## Computed minimum optical phonon frequency and elastic constant C11 of selected crystals of three elements

For 7 crystals of three elements, minimum optical phonon frequency and elastic constant C11 were computed at the PET-MAD-S 1.6 level using UPET 0.3.1 and are summarized in the table. The mean atomic mass column is obtained from composition alone, not from the calculations.

| crystal | structure | mean atomic mass (u) | min. optical phonon at Γ (cm⁻¹) | C11 (GPa) |
|---|---|---|---|---|
| LiBiTe2 | R3m | 117.78 | 37.12 | 24.99 |
| RbAsTe2 | P4/mbm | 103.90 | −121.93 | 20.14 |
| Nb6AlPb | Pm-3 | 98.95 | 89.23 | 227.62 |
| HfSiGe2 | R3m | 87.96 | 32.71 | 80.33 |
| TiVZn6 | P4/mmm | 61.39 | 111.78 | 151.52 |
| Ga7As3P4 | R3 | 59.77 | 87.31 | 138.30 |
| BaSr3F8 | Pm-3m | 46.01 | 111.68 | 117.03 |

The minimum optical phonon frequency of TiVZn6, 111.78 cm⁻¹, is the maximum of the set. The minimum, −121.93 cm⁻¹, belongs to RbAsTe2. Crystals with a higher elastic constant C11 tend to have a higher minimum optical phonon frequency. Compared with TiVZn6, Nb6AlPb has a higher elastic constant C11 (227.62 GPa against 151.52 GPa), while its minimum optical phonon frequency is lower (89.23 cm⁻¹ against 111.78 cm⁻¹). Phonon frequencies with a negative sign correspond to imaginary modes and mark the structure as unstable in its present form.